The following table gives band gap and surface energy for 8 films with (110) faces. The values were obtained from r2SCAN calculations performed with GPAW 26.7.0.

| crystal | crystal structure | film | band gap (eV) | surface energy (J/m²) |
|---|---|---|---|---|
| CuAg(110) | P4/nmm | 4.0 Å | 0.00 | 1.241 |
| ZrHfO4(110) | I4_1/a | 3.6 Å | 4.20 | 1.071 |
| TiVCN(110) | P4/mmm | 6.2 Å | 0.00 | 1.484 |
| PbSe(110) | rock salt | 8.8 Å | 1.38 | 0.297 |
| KCl(110) | CsCl type | 10.6 Å | 5.09 | 0.236 |
| Ge3C2(110) | Imm2 | 11.4 Å | 0.29 | 1.721 |
| MgGaNi2(110) | Heusler | 6.2 Å | 0.00 | 1.336 |
| NbAlCo2(110) | P4/mmm | 3.9 Å | 0.00 | 2.307 |

As a rule, though not without exception, the crystals with a higher surface energy show a smaller band gap. Ge3C2(110) and CuAg(110) run against this tendency. The surface energy of Ge3C2(110) is higher (1.721 J/m² against 1.241 J/m²), yet its band gap is larger (0.29 eV against 0.00 eV).